Survey of crystals of space group Imma that contain oxygen: maximum atomic spin moment and volume per atom

Below are 8 crystals of space group Imma that contain oxygen with their maximum atomic spin moment and volume per atom. Every value comes from a PBE+U calculation in VASP.

```
crystal     max. spin moment of an atom (μB)  volume per atom (Å³)
LiMnIrO4                                 4.0                 11.42
LiFeSnO4                                 4.3                 11.89
LiV2O4                                   1.5                 10.52
CrCo3Ge2O8                               3.3                 10.89
LiMnCoO4                                 3.2                  9.62
TiMnCuO4                                 4.1                 11.26
CrAgSbO4                                 3.7                 13.90
LiMnRhO4                                 3.4                 10.72
```

There is a tendency for the maximum atomic spin moment to be larger in crystals whose volume per atom is larger. Compare CrAgSbO4 with TiMnCuO4: a larger volume per atom for CrAgSbO4 (13.90 Å³ against 11.26 Å³) comes with a smaller maximum atomic spin moment (3.7 μB against 4.1 μB).

The 5 crystals that contain lithium have a mean volume per atom of 10.83 Å³, the others one of 12.02 Å³. The volume per atom ranges from 9.62 Å³ for LiMnCoO4 to 13.90 Å³ for CrAgSbO4. The series LiMnCoO4 9.62 Å³, LiMnRhO4 10.72 Å³, LiMnIrO4 11.42 Å³ replaces one element by the next one down its group. The volume per atom increases at every step.